The table below lists the band gap, shear modulus and elastic constant C44 of 8 crystals of two elements, calculated with r2SCAN+D3(BJ) in VASP.

```
crystal	structure	band gap (eV)	shear modulus (GPa)	C44 (GPa)
GaAs	zinc blende	1.05	47	60
LaIn3	Cu3Au type	0.00	33	35
WS2	R3m	1.15	44	17
HO	P4_12_12	4.91	19	16
HfTe2	CdI2 type	0.00	21	13
CdTe	wurtzite	1.25	13	11
AuCl	P4_2/ncm	2.18	7	9
PI3	P6_3	2.23	6	5
```

In most cases, a crystal with a larger band gap has a lower shear modulus, though this should be read as a tendency rather than a strict rule. WS2 is one case that doesn't fit. Its band gap of 1.15 eV is larger than the 0.00 eV of HfTe2. Its shear modulus of 44 GPa is higher than the 21 GPa of HfTe2.